Table of Debye temperatures for crystals of three elements

The 11 crystals of three elements in this table are compared by Debye temperatures. The calculations used PET-OMat-S+D3(BJ) and were run in UPET 0.3.1. The mean atomic masses are determined by the formulas, not by the calculations.

```
crystal	structure	mean atomic mass (u)	elastic Debye temperature (K)
Si5GeN8	I-4	23.2	944.03
Mg3ZnO4	Pm-3m	25.3	787.74
K2CuCl4	P4/mmm	40.5	209.53
BeWO4	F-43m	42.8	352.34
Hf2GeN4	Imma	69.4	459.01
Sr3SbCl3	Pm-3m	70.1	239.55
Zn2TeSe	I-42d	84.3	235.52
InAlSb2	P-4m2	96.3	217.36
LaInSe3	Pnma	98.1	199.82
CdPbAs2	I-42d	117.4	153.39
AlInBi2	P-4m2	139.9	162.75
```

The Debye temperature ranges from 153.39 K for CdPbAs2 to 944.03 K for Si5GeN8. There is a general tendency for the mean atomic mass to be lower where the Debye temperature is higher. The tendency does not hold for Sr3SbCl3 and K2CuCl4. The Debye temperature of Sr3SbCl3, 239.55 K, is higher than that of K2CuCl4, 209.53 K, but its mean atomic mass, 70.1 u, is higher than the 40.5 u of K2CuCl4. Averaged over the 3 crystals that contain indium, the Debye temperature is 193.31 K, compared with 422.64 K for the rest.